## Electron affinity and minimum direct gap for a set of films that contain oxygen

The table below gives calculated values of the electron affinity and minimum direct gap for 9 films that contain oxygen. All calculations used PBE+D3(BJ) as implemented in CP2K 2026.2. Structural relaxation had been carried out beforehand with PBE.

| crystal | crystal structure | film | electron affinity (eV) | minimum direct gap (eV) |
|---|---|---|---|---|
| Cs2O(11-20) | R-3m | 8.5 Å | 1.39 | 0.67 |
| La2O3(0001) | P-3m1 | 12.4 Å | 1.51 | 4.14 |
| La4S5O(010) | Cm | 4.3 Å | 2.72 | 2.48 |
| Lu2O3(0001) | P-3m1 | 5.8 Å | 3.04 | 3.67 |
| NaSbO3(10-11) | R-3 | 18.0 Å | 4.67 | 1.65 |
| MgZn5O6(10-10) | P31m | 9.9 Å | 4.79 | 1.54 |
| AlInO3(11-20) | R3c | 10.4 Å | 5.03 | 1.70 |
| AlGaO3(11-20) | R-3 | 9.9 Å | 5.03 | 2.14 |
| SiO2(010) | Cc | 8.8 Å | 5.06 | 1.56 |

Among the crystals listed, the largest electron affinity is found for SiO2(010), at 5.06 eV, while Cs2O(11-20) has the smallest, at 1.39 eV. No clear relation between electron affinity and minimum direct gap is apparent in this table.